**Density and volume per atom across crystals that contain titanium**

We ran r2SCAN+rVV10 calculations in VASP on 9 crystals that contain titanium, and the table shows the resulting density and volume per atom. The mean atomic mass in the table was not calculated but simply worked out from each formula.

```
crystal             mean atomic mass (u)  density (g/cm³)  volume per atom (Å³)
K8TiPbO8 (P1)                       38.7             3.28                 19.59
Zr2TiSe4S2 (P-3m1)                  67.8             4.80                 23.45
TiSe2 (CdI2 type)                   68.6             5.16                 22.08
HfTiSe2S2 (Cm)                      74.7             5.56                 22.31
Ti4WC5 (R-3m)                       43.5             7.13                 10.14
TiMo (Cmmm)                         71.9             7.59                 15.74
TiAlRu2 (Heusler)                   69.2             8.33                 13.81
Ti2Al3PtRu4 (R3m)                   77.6             9.33                 13.81
TiWN2 (R-3m)                        64.9            11.06                  9.75
```

On the whole, the volume per atom runs against the density: where the density is higher, the volume per atom tends to be smaller. HfTiSe2S2 and K8TiPbO8 break the pattern: HfTiSe2S2 has the higher density of the two (5.56 g/cm³ versus 3.28 g/cm³), and still its volume per atom (22.31 Å³) is larger than that of K8TiPbO8 (19.59 Å³).

The comparison between HfTiSe2S2 and K8TiPbO8 shows that volume per atom does not settle density alone. The atoms of HfTiSe2S2 occupy more space, but with a mean atomic mass of 74.7 u against 38.7 u, they are heavy enough to make HfTiSe2S2 the denser crystal, as density is mean atomic mass over volume per atom. The volume per atom ranges from 9.75 Å³ for TiWN2 up to 23.45 Å³ for Zr2TiSe4S2. For the 3 crystals that contain selenium, the volume per atom averages 22.61 Å³, whereas the other crystals come to 13.81 Å³ on average.

Whether all of these crystals can be made is not something these calculations can answer, and some of them exist only on paper.